This table holds calculated longitudinal speed of sound and Debye temperature for 17 crystals of space group Pmm2. The method is PBEsol, and the program is GPAW. The mean atomic mass is not a calculated result. It follows from the formula.

```
crystal      longitudinal speed of sound (km/s)  mean atomic mass (u)  elastic Debye temperature (K)
TaNb2VN4                                   8.25                  59.2                          754.8
Si3PbC4                                    7.94                  42.4                          698.7
HfNbN2                                     6.97                  74.9                          602.5
SiGe                                       6.32                  50.4                          447.7
BaZr2SnO6                                  5.99                  53.4                          441.6
BaZr2PbO6                                  5.79                  62.3                          431.7
BaHf2PbO6                                  5.40                  79.8                          408.2
Al4SbAsP2                                  6.15                  45.8                          399.9
Al8SbAs7                                   5.63                  53.9                          364.3
YAgSO                                      4.71                  61.2                          324.2
Al2SbAs                                    5.13                  62.7                          323.2
AlIn3Sb4                                   3.77                 107.3                          213.6
Zn3HgTe2Se2                                3.64                 101.2                          207.8
Mg3CdTe2SeS                                3.98                  68.9                          204.5
Cd4TeS3                                    3.86                  84.2                          200.2
Cd3HgSe2S2                                 3.63                  95.0                          185.0
Mg3CdTe3Se                                 3.67                  80.9                          183.1
```

A higher Debye temperature tends to go with a higher longitudinal speed of sound. Against this tendency, the Debye temperature of BaZr2PbO6 exceeds that of Al4SbAsP2 (431.7 K against 399.9 K), while its longitudinal speed of sound is lower: 5.79 km/s against 6.15 km/s. The tendency also fails for AlIn3Sb4 and Mg3CdTe2SeS. Although the Debye temperature of AlIn3Sb4 is higher (213.6 K against 204.5 K), its longitudinal speed of sound is lower (3.77 km/s against 3.98 km/s). Debye temperature ranges from 183.1 K for Mg3CdTe3Se to 754.8 K for TaNb2VN4. Averaged over the 4 crystals that contain cadmium, the Debye temperature is 193.2 K. Over the remaining crystals it is 432.2 K.